**Crystals that contain antimony compared by mean nearest-neighbour distance and static permittivity**

Here we look at 19 crystals that contain antimony. For each one, the mean nearest-neighbour distance and static permittivity were computed with PBE+D3(BJ), using VASP 6.6.1, and the results are collected in the table.

| crystal | structure | mean nearest-neighbour distance (Å) | static relative permittivity |
|---|---|---|---|
| Bi3SbBr4O4 | I4mm | 2.5577 | 55.28 |
| Sb2S2IBr | Pmn2_1 | 2.6824 | 53.24 |
| ScSbTeSe2 | R3m | 2.7914 | 38.09 |
| SbOF | P2_1/c | 2.0749 | 33.78 |
| SbPO4 | P2_1/m | 1.6287 | 20.95 |
| SbOF | Pnma | 2.0158 | 19.73 |
| TlSbO2 | P4mm | 2.2138 | 19.04 |
| GaSbI3Cl3 | P3 | 2.5989 | 18.60 |
| SbI3 | P-31m | 3.0320 | 17.54 |
| SbBr3 | R-3 | 2.7574 | 15.09 |
| LiSbO2 | P4mm | 1.9926 | 14.86 |
| InSbI3Cl3 | P3 | 2.7196 | 14.73 |
| BiSbI6 | R3 | 3.0406 | 14.73 |
| BiSbBr6 | R3 | 2.8329 | 13.53 |
| BiSbBr6 | C2 | 2.8346 | 13.52 |
| AlSb | zinc blende | 2.6660 | 12.94 |
| BSb | zinc blende | 2.2644 | 11.90 |
| SbOF | Pna2_1 | 2.0084 | 10.41 |
| SbCl3 | R-3 | 2.4575 | 8.41 |

If you look for a link between static permittivity and mean nearest-neighbour distance here, you will not find a clear one. LiSbO2 and InSbI3Cl3 have nearly the same static permittivity, 14.86 and 14.73, but clearly different mean nearest-neighbour distance: 1.9926 Å against 2.7196 Å. It is worth remembering that not all of these crystals may be possible to make. Calculations like these cannot tell us that, and some exist only on paper.